We run LDA calculations in GPAW 26.7.0 on 10 films that contain gallium and collect their electron affinity, ionisation energy and minimum direct gap in the table below. We take the crystal structures as relaxed beforehand with r2SCAN, and compute everything here on top of them.

```
crystal          crystal structure    film  electron affinity (eV)  ionisation energy (eV)  minimum direct gap (eV)
Al2GaSb3(11-20)               P3m1   8.7 Å                    4.25                     5.0                     1.15
Al2GaAs2P(010)                Imm2  11.9 Å                    4.39                     5.4                     1.56
AlGaInP3(010)                   Cm   7.9 Å                    4.33                     5.7                     1.51
GaBP2(11-20)                   R3m   7.1 Å                    4.84                     5.6                     1.00
GaInAs2(11-20)                P3m1   6.2 Å                    4.63                     5.5                     1.22
LiGaO2(100)                 Pna2_1   8.1 Å                    4.06                     6.0                     1.96
Ga3AlAs4(11-20)               P3m1  10.0 Å                    4.01                     5.3                     1.31
AgGaS2(110)                  I-42d   8.2 Å                    4.56                     6.2                     1.72
GaIn2SbAs2(100)               Imm2   8.6 Å                    4.22                     5.1                     0.84
GaAs(001)                     Pa-3  10.6 Å                    4.33                     4.9                     0.60
```

The minimum direct gap runs from 0.60 eV for GaAs(001) up to 1.96 eV for LiGaO2(100). If we compare any two crystals, the one with the higher ionisation energy most often has the larger minimum direct gap as well. One exception shows up with GaBP2(11-20) and Ga3AlAs4(11-20): GaBP2(11-20) has the higher ionisation energy (5.6 eV against 5.3 eV), and still its minimum direct gap is smaller, 1.00 eV against 1.31 eV. If we split the table, the 5 crystals that contain arsenic average 1.11 eV in minimum direct gap, while the rest average 1.47 eV.